Computed surface energy and mean nearest-neighbour distance for a set of films with (110) faces that contain nitrogen

This table gives surface energy and mean nearest-neighbour distance for 10 films with (110) faces that contain nitrogen. The values are not measured. They were calculated with SevenNet-l3i5, using SevenNet.

```
crystal         crystal structure    film  surface energy (J/m²)  mean nearest-neighbour distance (Å)
Zr5CN4(110)                I4/mmm   6.9 Å                  1.338                               2.2605
Hf2CN(110)                 P4/mmm   9.1 Å                  1.562                               2.2169
Zr2HfCN2(110)                I4mm   9.2 Å                  1.341                               2.2137
TaMoN(110)                 P4/nmm  10.8 Å                  2.263                               2.1437
Ta3Mo3N4(110)                P4mm   4.3 Å                  1.658                               2.1106
ScN(110)                rock salt   6.4 Å                  2.358                               2.0867
ZrTi3CrN5(110)               I4mm   8.6 Å                  1.114                               2.0248
Ti2N(110)                I4_1/amd   7.3 Å                  2.011                               2.0019
AlN(110)                rock salt   4.3 Å                  3.304                               1.9801
Al2Ga2PN3(110)               Fmm2   4.8 Å                  1.327                               1.8374
```

- There is no clear trend linking the mean nearest-neighbour distance to the surface energy in this set of crystals.
- The surface energy is highest for AlN(110), at 3.304 J/m², and lowest for ZrTi3CrN5(110), at 1.114 J/m².
- If we take the 3 crystals that contain zirconium, their average surface energy is 1.264 J/m². The remaining crystals average 2.069 J/m².